## Calculated band gaps: crystals that contain gallium

For 10 crystals that contain gallium, we calculated the band gaps with HSE06@PBE, using GPAW. The results are collected in the table. Before these calculations, the structures had been relaxed with another method, r2SCAN+D3(BJ). Keep in mind that the mean atomic mass is given by the formula. It is not an output of the calculations.

```
crystal       structure  band gap (eV)  mean atomic mass (u)
GaB3PN3            Pmm2          2.614                 21.89
AlGa2BN4           Pmm2          3.442                 29.16
AlGa3B2N6            Cm          2.821                 28.48
GaInS2             P3m1          1.833                 62.17
Ga3InTe4           P3m1          0.910                104.30
Ga4TeSeS2            Cm          1.699                 68.70
Ga2In6Te3Se5         Pm          0.753                100.38
Ga4In4Se7S           Pm          1.210                 82.69
GaB7P8             Pmm2          0.928                 24.57
GaS                R-3m          2.387                 50.89
```

The largest band gap in the table belongs to AlGa2BN4 and the smallest band gap to Ga2In6Te3Se5. If you compare the mean atomic mass and the band gap column, you will see that a higher mean atomic mass mostly goes with a smaller band gap. Not every pair fits. Take GaInS2 (mean atomic mass 62.17 u, band gap 1.833 eV) and GaB7P8 (mean atomic mass 24.57 u, band gap 0.928 eV): GaInS2 has the higher mean atomic mass, yet its band gap is larger.